## Calculated effective hole mass, net spin moment per atom and effective electron mass for crystals that contain oxygen

We ran mBJ calculations in VASP 6.6.1 for 6 crystals that contain oxygen. The table shows the resulting effective hole mass, net spin moment per atom and effective electron mass. We did not relax the structures again here. They had already been relaxed with r2SCAN. Note on the mass column: these values come from the formulas, not from the calculations.

```
crystal	structure	hole mass (mₑ)	mean atomic mass (u)	net moment per atom (μB)	electron mass (mₑ)
MnGeO3	R3c	4.818	35	1.0	0.3
MnSO4	Cmcm	1.721	25	0.8	1.9
GeNi2O4	spinel	1.880	36	0.6	0.4
NaY2FeO6	R-3	1.165	35	0.3	2.8
MgNi2O4	I4_1/a	1.906	29	0.3	2.2
MgCr2O4	I4_1/amd	2.518	27	0.0	2.0
```

On the whole, the effective electron mass is smaller in crystals whose net spin moment per atom is larger. NaY2FeO6 and MgCr2O4 go against this tendency. NaY2FeO6 has the larger net spin moment per atom (0.3 μB against 0.0 μB), but its effective electron mass is larger (2.8 mₑ against 2.0 mₑ). The net spin moment per atom ranges from 0.0 μB for MgCr2O4 to 1.0 μB for MnGeO3.